Density and mean nearest-neighbour distance of crystals that contain vanadium from calculation

For 11 crystals that contain vanadium, we calculated the density and mean nearest-neighbour distance with r2SCAN, using VASP. The results are given below. The column of mean atomic mass is determined by the formula, not by the calculations.

```
crystal	structure	mean atomic mass (u)	density (g/cm³)	mean nearest-neighbour distance (Å)
Ta6VSiC4	P-6m2	101.06	12.814	2.29
V2W2BC3	Cm	64.55	11.219	2.00
Hf2NbVN4	P-6m2	69.61	10.924	2.18
VMo3	Fm-3m	84.70	9.346	2.69
VWB4	Pmma	46.34	9.265	1.93
V2MnGa2Ni3	Pn-3m	59.04	8.316	2.48
YV6Sn6	P6/mmm	85.14	7.662	2.80
V3Ga	Cmmm	55.64	6.792	2.57
Ba2VInO6	P4/mmm	53.64	6.515	2.13
TiVCN	P4/mmm	31.21	5.593	2.09
VB2	P6_3/mmc	24.19	4.841	1.87
```

Where the density is higher, the mean atomic mass is usually higher too. Compared with YV6Sn6, V2W2BC3 has a higher density (11.219 g/cm³ against 7.662 g/cm³) but a lower mean atomic mass (64.55 u against 85.14 u), contrary to the trend. Although the atoms of YV6Sn6 are heavier on average, its volume per atom of 18.45 Å³, compared with 9.55 Å³ for V2W2BC3, gives it the lower density. A further exception involves VWB4 and V3Ga: VWB4 has the higher density (9.265 g/cm³ against 6.792 g/cm³ for V3Ga), while its mean atomic mass (46.34 u) is lower than that of V3Ga (55.64 u). Despite its heavier atoms, V3Ga has the lower density. Its volume per atom is 13.60 Å³, compared with 8.30 Å³ for VWB4.